The table covers 14 crystals that contain carbon. Its columns give the density of states near the Fermi level, volume per atom and formation energy. Every value comes from a calculation with PBE in Quantum ESPRESSO.

| crystal | structure | DOS within 0.2 eV of the Fermi level (states/eV per atom) | volume per atom (Å³) | formation energy (eV/atom) |
|---|---|---|---|---|
| Cr2AlC | P6_3/mmc | 0.844 | 11.1 | -0.2118 |
| Sc3V3Tl2C2 | P-4m2 | 0.561 | 16.1 | -0.2805 |
| Ta2Cr3CN4 | P3m1 | 0.504 | 9.4 | -0.5338 |
| Nb2AlC | P6_3/mmc | 0.406 | 14.6 | -0.5836 |
| Ta3WC2N2 | Cm | 0.390 | 11.0 | -0.6655 |
| Zr4WC5 | R-3m | 0.240 | 12.4 | -0.7329 |
| Ti4MoC5 | R-3m | 0.255 | 10.2 | -0.7422 |
| HfNbC2 | P4/mmm | 0.303 | 11.9 | -0.8041 |
| BaHfCCl | R3m | 0.374 | 20.9 | -0.8277 |
| TaNb2CN2 | Immm | 0.440 | 11.0 | -0.8738 |
| Nb2V2CN3 | Cm | 0.466 | 10.0 | -0.8979 |
| ZrHf2C3 | Immm | 0.143 | 12.7 | -0.9724 |
| Zr2HfCN2 | I4mm | 0.264 | 12.3 | -1.5150 |
| Ti4CN3 | Cmmm | 0.376 | 9.7 | -1.5673 |

For BaHfCCl, the volume per atom is 20.9 Å³. No other crystal here reaches that. At the other end stands Ta2Cr3CN4, with 9.4 Å³. The table shows no clear relation between the density of states near the Fermi level and the volume per atom. The crystals that contain nitrogen number 6. They have a mean volume per atom of 10.6 Å³. For the rest it is 13.7 Å³. BaHfCCl and Ti4CN3 have nearly the same density of states near the Fermi level, 0.374 states/eV per atom and 0.376 states/eV per atom. Their volume per atom differs clearly, 20.9 Å³ against 9.7 Å³.